Here we look at 13 crystals of space group R3 that contain oxygen. For each one, the shear modulus, lattice parameter a and elastic constant C13 were calculated with SevenNet-0, using SevenNet 0.13.0.

| crystal | shear modulus (GPa) | a (Å) | C13 (GPa) |
|---|---|---|---|
| ScTiAl2O6 | 81 | 5.08 | 115.8 |
| HfZn2SnO6 | 69 | 5.34 | 119.1 |
| LuScAlInO6 | 64 | 5.38 | 64.2 |
| Li2IrReO6 | 63 | 5.10 | 103.8 |
| Sc2FeBiO6 | 55 | 5.49 | 102.2 |
| MgZnGeSnO6 | 54 | 5.21 | 76.0 |
| HfZn2PbO6 | 53 | 5.41 | 94.7 |
| LiHf2InO6 | 51 | 5.43 | 59.1 |
| MgZnSn2O6 | 51 | 5.35 | 89.0 |
| LaScIn2O6 | 51 | 5.66 | 88.1 |
| ZrTiMn2O6 | 43 | 5.38 | 89.5 |
| In3SbO6 | 42 | 5.70 | 83.4 |
| MgZn5O6 | 40 | 5.70 | 94.8 |

There is a tendency here: the higher the shear modulus, the smaller the lattice parameter a. It does not hold for every pair. Not every pair follows this. The lattice parameter a of Sc2FeBiO6 (5.49 Å) is larger than that of MgZnSn2O6 (5.35 Å), even though Sc2FeBiO6 has a higher shear modulus, 55 GPa against 51 GPa. If we pick out the 4 crystals that contain indium, their average lattice parameter a is 5.54 Å. For the others, it is 5.34 Å.